A survey of maximum lasting d-shell moment and maximum instantaneous d-shell moment in crystals of space group C2/m

Listed below are 9 crystals of space group C2/m together with their maximum lasting d-shell moment and maximum instantaneous d-shell moment, as calculated with PBEsol+DMFT in w2dynamics. All structures were first relaxed with PBEsol and then used as they were. The DMFT results are for the paramagnetic state at 600 K.

```json
[
  {"crystal": "V2CdO6", "max. lasting moment of a d shell (μB)": 0.00, "max. instantaneous moment of a d shell (μB)": 1.47},
  {"crystal": "Cr2NiS4", "max. lasting moment of a d shell (μB)": 2.62, "max. instantaneous moment of a d shell (μB)": 2.99},
  {"crystal": "VAu4", "max. lasting moment of a d shell (μB)": 2.63, "max. instantaneous moment of a d shell (μB)": 3.00},
  {"crystal": "VAg4", "max. lasting moment of a d shell (μB)": 3.31, "max. instantaneous moment of a d shell (μB)": 3.50},
  {"crystal": "Fe2As2O7", "max. lasting moment of a d shell (μB)": 3.84, "max. instantaneous moment of a d shell (μB)": 3.86},
  {"crystal": "Fe2P2O7", "max. lasting moment of a d shell (μB)": 3.87, "max. instantaneous moment of a d shell (μB)": 3.89},
  {"crystal": "Fe2Sb2O7", "max. lasting moment of a d shell (μB)": 3.86, "max. instantaneous moment of a d shell (μB)": 3.89},
  {"crystal": "MnAu4", "max. lasting moment of a d shell (μB)": 3.88, "max. instantaneous moment of a d shell (μB)": 3.97},
  {"crystal": "Fe2N2O7", "max. lasting moment of a d shell (μB)": 4.78, "max. instantaneous moment of a d shell (μB)": 4.80}
]
```

In this set, no crystal exceeds Fe2N2O7 in maximum lasting d-shell moment (4.78 μB), and none falls below V2CdO6 (0.00 μB). Crystals with a larger maximum instantaneous d-shell moment mostly show a larger maximum lasting d-shell moment too, even if a few do not follow this pattern. Along Fe2N2O7 4.78 μB, Fe2P2O7 3.87 μB, Fe2As2O7 3.84 μB, Fe2Sb2O7 3.86 μB, in which one element descends its group of the periodic table, the maximum lasting d-shell moment moves up and down rather than in one direction.